Computed effective electron mass and lattice parameter a for crystals of space group P3m1 that contain nitrogen

Calculated values of effective electron mass and lattice parameter a for 6 crystals of space group P3m1 that contain nitrogen are given below. All runs used SCAN in GPAW 26.7.0.

<table>
<tr><th>crystal</th><th>electron mass (mₑ)</th><th>a (Å)</th></tr>
<tr><td>AlBN2</td><td>0.488</td><td>2.855</td></tr>
<tr><td>GaBN2</td><td>0.348</td><td>2.906</td></tr>
<tr><td>GaAlN2</td><td>0.239</td><td>3.158</td></tr>
<tr><td>ScInN2</td><td>0.213</td><td>3.540</td></tr>
<tr><td>InBN2</td><td>0.198</td><td>3.052</td></tr>
<tr><td>GaInN2</td><td>0.078</td><td>3.367</td></tr>
</table>

ScInN2 came out with the largest lattice parameter a (3.540 Å), while AlBN2 had the smallest lattice parameter a (2.855 Å). The table showed a tendency for the effective electron mass to be smaller in crystals whose lattice parameter a was larger. Against this tendency, the effective electron mass of GaAlN2 (0.239 mₑ) was larger than that of InBN2 (0.198 mₑ), even though GaAlN2 had the larger lattice parameter a (3.158 Å against 3.052 Å). Series: AlBN2 2.855 Å, GaBN2 2.906 Å, InBN2 3.052 Å. Down the group, the lattice parameter a rose at each step. Mean lattice parameter a: 2.938 Å for the 3 crystals that contain boron, 3.355 Å for the others.